The table lists the substitution energy and maximum atomic spin moment of 6 antimony-doped crystals. All values were calculated with PBEsol in Quantum ESPRESSO 7.5.

| crystal | crystal structure | defect | substitution energy (eV) | max. spin moment of an atom (μB) |
|---|---|---|---|---|
| CrGeTe3 | – | Sb-doped, sheet, cell of 30 atoms | 0.3 | 2.864 |
| Cr2CuSe4 | spinel | Sb-doped, cell of 28 atoms | 1.3 | 2.671 |
| Al6Te2Se3S | – | Sb-doped, sheet, cell of 36 atoms | 2.4 | 0.169 |
| Zn4CdSe4S | R3m | Sb-doped, cell of 30 atoms | 2.5 | 0.225 |
| MgSiN2 | Pna2_1 | Sb-doped, cell of 32 atoms | 6.4 | 0.174 |
| KMgF3 | cubic perovskite | Sb-doped, cell of 40 atoms | 8.9 | 0.154 |

The highest substitution energy in the table belongs to Sb-doped KMgF3, at 8.9 eV. The lowest belongs to Sb-doped CrGeTe3, at 0.3 eV. The substitution energy and the maximum atomic spin moment tend to move in opposite directions. There may be exceptions. The tendency does not hold for Sb-doped Zn4CdSe4S and Sb-doped Al6Te2Se3S. The substitution energy of Sb-doped Zn4CdSe4S is 2.5 eV, that of Sb-doped Al6Te2Se3S is 2.4 eV. The maximum atomic spin moment of Sb-doped Zn4CdSe4S is 0.225 μB, that of Sb-doped Al6Te2Se3S is 0.169 μB, so it is larger for Sb-doped Zn4CdSe4S. Take the 3 crystals that contain selenium. Their substitution energies average 2.1 eV. The remaining crystals average 5.2 eV.

Defects are treated as neutral. The reference for exchanged atoms is the pure elements.